Below you will find 10 crystals of three elements. Their volume per atom and density were calculated with PBE, and VASP was the program used.

```
crystal           volume per atom (Å³)  density (g/cm³)
Ta2SiO3 (Cmmm)                   13.32              9.1
SrHfO (Pmmm)                     20.69              7.5
WSi2C3 (P-6m2)                   10.94              7.0
HfSi2N2 (P-3m1)                  13.03              6.7
LiCo3Pt (Pm-3m)                  18.93              6.6
Dy2Be3O (P-62m)                  15.52              6.6
BiAsSe (Cm)                      30.67              6.5
AlIn3Sb4 (I-42m)                 34.75              5.1
Ba4YW (P4/mmm)                   48.61              4.7
Al2GaSb3 (I-4m2)                 30.22              4.5
```

Looking down the column, Ta2SiO3 has the highest density in the table (9.1 g/cm³), while Al2GaSb3 has the lowest (4.5 g/cm³). Next, compare density and volume per atom. In this table, a higher density usually goes along with a smaller volume per atom. Exceptions do occur, such as Ta2SiO3 compared with WSi2C3. With 9.1 g/cm³ against 7.0 g/cm³, Ta2SiO3 has the higher density, but its volume per atom (13.32 Å³) is larger than that of WSi2C3 (10.94 Å³). Although the atoms of Ta2SiO3 take up more room than those of WSi2C3, they are heavier on average (73.00 u against 46.01 u). Density is mean atomic mass over volume per atom, and here the larger mass outweighs the larger volume, so Ta2SiO3 is denser. Likewise, comparing SrHfO and HfSi2N2 shows that the tendency does not always hold. The density is higher for SrHfO (7.5 g/cm³) than for HfSi2N2 (6.7 g/cm³), but the volume per atom is larger for SrHfO (20.69 Å³) than for HfSi2N2 (13.03 Å³). Compare the mean atomic masses: 94.04 u for SrHfO and 52.53 u for HfSi2N2. This explains why SrHfO is the denser crystal even though its volume per atom is larger, because density is mean atomic mass divided by volume per atom.